The table below lists the change in volume per atom and distance to the site's neighbours of 11 sulfur-doped crystals, all calculated with MACE-MPA-0 in MACE 0.3.16.

```
crystal       crystal structure                     defect  change in volume (%)  mean distance to neighbours (Å)
Al3CuAs2Se2               P-4m2  S-doped, cell of 32 atoms                 -1.15                           2.4689
ZrOsP                     P-62m  S-doped, cell of 27 atoms                  0.09                           2.5691
LiI                   NiAs type  S-doped, cell of 48 atoms                 -1.04                           2.4378
Sc5InN6                    Cmmm  S-doped, cell of 24 atoms                  4.00                           2.4420
Mg6SnPbO2                 Fm-3m  S-doped, cell of 30 atoms                  7.74                           2.4556
LiH3C3N3ClO3                R3m  S-doped, cell of 56 atoms                 -0.27                           2.0617
Zr2CN                      R-3m  S-doped, cell of 28 atoms                  2.84                           2.4955
Ti4C3N                     R-3m  S-doped, cell of 32 atoms                  3.33                           2.3331
AlRuO4                   P2_1/c  S-doped, cell of 36 atoms                  2.26                           2.2469
Mg2Zn3O5                    R3m  S-doped, cell of 30 atoms                  3.43                           2.3078
B2SbAs                      R3m  S-doped, cell of 64 atoms                 -0.12                           2.1817
```

The largest distance to the site's neighbours in the table belongs to S-doped ZrOsP (2.5691 Å), the smallest to S-doped LiH3C3N3ClO3 (2.0617 Å). If one sorts the table by distance to the site's neighbours, the change in volume per atom shows no clear pattern along the list.

A similar distance to the site's neighbours does not mean a similar change in volume per atom, as S-doped Al3CuAs2Se2 and S-doped Mg6SnPbO2 show. Their distance to the site's neighbours is 2.4689 Å and 2.4556 Å, their change in volume per atom -1.15 % and 7.74 %. It is useful to split the table. The 4 crystals that contain oxygen average 2.2680 Å in distance to the site's neighbours, while the others average 2.4183 Å.